Table 1 lists the shear modulus, bulk modulus and minimum direct gap of 10 elemental crystals. I calculated all values with r2SCAN in the unnamed code.

\begin{tabular}{lrrrr}
\hline
crystal & structure & shear modulus (GPa) & bulk modulus (GPa) & minimum direct gap (eV) \\
\hline
C & P6\_3/mmc & 555.8 & 452 & 5.23 \\
C & diamond & 548.8 & 451 & 5.90 \\
C & I4/mmm & 443.1 & 417 & 4.96 \\
Si & P6\_3/mmc & 67.9 & 97 & 1.36 \\
Si & diamond & 68.5 & 97 & 2.74 \\
Si & I4/mmm & 50.7 & 89 & 0.58 \\
Si & Cmcm & 52.4 & 84 & 0.78 \\
Ge & P6\_3/mmc & 55.1 & 72 & 0.27 \\
Ge & diamond & 54.7 & 71 & 0.36 \\
Te & P3\_221 & 10.8 & 16 & 0.58 \\
\hline
\end{tabular}

In this set, the shear modulus is highest for C (P6_3/mmc) and lowest for Te, at 555.8 GPa and 10.8 GPa respectively. As a rule, though not without exception, a crystal with a higher bulk modulus also has a higher shear modulus here. An exception is Si (I4/mmm): its bulk modulus of 89 GPa is higher than that of Ge (P6_3/mmc) (72 GPa), but its shear modulus is lower, 50.7 GPa compared with 55.1 GPa. Of the crystals in the table, 3 contain carbon. Their shear modulus averages 515.9 GPa, against 51.4 GPa for all others.